# Computed band gap and density for crystals that contain barium

Below are band gap and density of 12 crystals that contain barium, calculated with r2SCAN using the unnamed code.

| crystal | band gap (eV) | density (g/cm³) |
|---|---|---|
| BaAl2B2O7 (R32) | 5.27 | 3.022 |
| Ba5Br8Cl2 (P4/n) | 4.93 | 4.351 |
| BaS (CsCl type) | 1.93 | 4.988 |
| BaCaTi2O6 (P4mm) | 2.19 | 5.019 |
| BaCaZr2O6 (P4/mmm) | 3.81 | 5.266 |
| Ba2NiMoO6 (Fm-3m) | 2.11 | 6.687 |
| Ba4Zr2SnPbO12 (I4/mmm) | 1.76 | 6.976 |
| BaLaCu2O6 (P4/mmm) | 0.00 | 7.051 |
| Ba3Bi2O6 (I4/mmm) | 0.73 | 7.230 |
| Ba2TaSbO6 (P4/mmm) | 0.00 | 7.399 |
| Ba2BiSbO6 (R-3) | 2.34 | 7.410 |
| Ba3Au2O6 (I4/mmm) | 0.00 | 8.040 |

- At 8.040 g/cm³, the density of Ba3Au2O6 is the highest here. The density of BaAl2B2O7, 3.022 g/cm³, is the lowest.
- Crystals with a larger band gap mostly have a lower density.
- Compare Ba2BiSbO6 and Ba4Zr2SnPbO12: the band gap of Ba2BiSbO6 is larger (2.34 eV against 1.76 eV), while its density is higher (7.410 g/cm³ against 6.976 g/cm³).